**A look at density of states near the Fermi level and Fermi velocity in crystals that contain vanadium**

For 19 crystals that contain vanadium, the density of states near the Fermi level and Fermi velocity listed here come from calculations with PBE, carried out in GPAW. The geometry of each crystal came from an earlier relaxation with PBEsol, a method other than the one used for the values here. One column stands apart: the mean atomic mass is read off the formula, not obtained from the calculations.

```
crystal               DOS within 0.2 eV of the Fermi level (states/eV per atom)  mean atomic mass (u)  mean Fermi velocity (×10⁵ m/s)
VMoN2 (R-3m)                                                               0.81                 43.73                             4.1
VSe (NiAs type)                                                            0.84                 64.96                             2.4
TiVSi2 (R-3m)                                                              0.67                 38.74                             2.8
V2SiGe (Pmmm)                                                              0.70                 50.65                             4.1
TaVC (P3m1)                                                                0.40                 81.30                             2.6
VN (wurtzite)                                                              0.47                 32.47                             2.3
VC (WC type)                                                               0.91                 31.48                             2.5
TiVC2 (R-3m)                                                               0.41                 30.71                             4.2
TiV2W (Heusler)                                                            1.69                 83.40                             3.7
VN (rock salt)                                                             0.81                 32.47                             4.5
VNiPt (Imm2)                                                               0.79                101.57                             3.6
VWN2 (Pmm2)                                                                0.48                 65.70                             4.0
V2SiC (R-3m)                                                               0.96                 35.49                             2.9
NaVS2 (R-3m)                                                               1.04                 34.51                             0.8
ZrVSiC (P4/mmm)                                                            0.59                 45.57                             3.2
VRuSi (half-Heusler)                                                       1.51                 60.03                             2.3
HfV (WC type)                                                              1.38                114.72                             2.4
VRe3 (Cmmm)                                                                0.91                152.39                             5.3
TaVCN (P3m1)                                                               0.66                 64.48                             2.9
```

The highest Fermi velocity in the table belongs to VRe3, at 5.3 ×10⁵ m/s, while NaVS2 sits at the other end with 0.8 ×10⁵ m/s. No consistent relation between the density of states near the Fermi level and the Fermi velocity emerges from these values.